The table lists the minimum direct gaps of 15 crystals that contain germanium, as calculated with HSE03 in VASP. The crystal structures had been relaxed with rev-vdW-DF2 before these calculations were made. It should be kept in mind that the mean atomic mass is given by the formula alone.

```
crystal            minimum direct gap (eV)  mean atomic mass (u)
GeSnO2 (P4/nmm)                        2.5                  55.8
Sc2Ge2S5 (P-3m1)                       1.2                  43.9
GeSn5O6 (P4mm)                         1.8                  63.5
GeSe (Pnma)                            1.3                  75.8
GeSn3O4 (Cm)                           2.4                  61.6
Ge3SnO4 (Pm)                           2.2                  50.1
GeSnSb2Te5 (R3m)                       0.2                 119.2
Ge3SnSe4 (Pm)                          1.2                  81.6
GeSe (wurtzite)                        1.5                  75.8
GeBi4Te7 (P-3m1)                       0.6                 150.1
GeS (Pnma)                             1.6                  52.3
Sc2Ge2Te5 (P-3m1)                      1.0                  97.0
ScGe2SbTe5 (P3m1)                      0.6                 105.6
Ge3SnS4 (Pm)                           1.6                  58.1
GeBi2Te2Se2 (R3m)                      0.5                 129.1
```

Where the minimum direct gap is larger, the mean atomic mass is mostly lower. An exception is found in GeSn5O6 and Sc2Ge2S5: the minimum direct gap of GeSn5O6 is larger (1.8 eV against 1.2 eV), yet its mean atomic mass is higher (63.5 u against 43.9 u).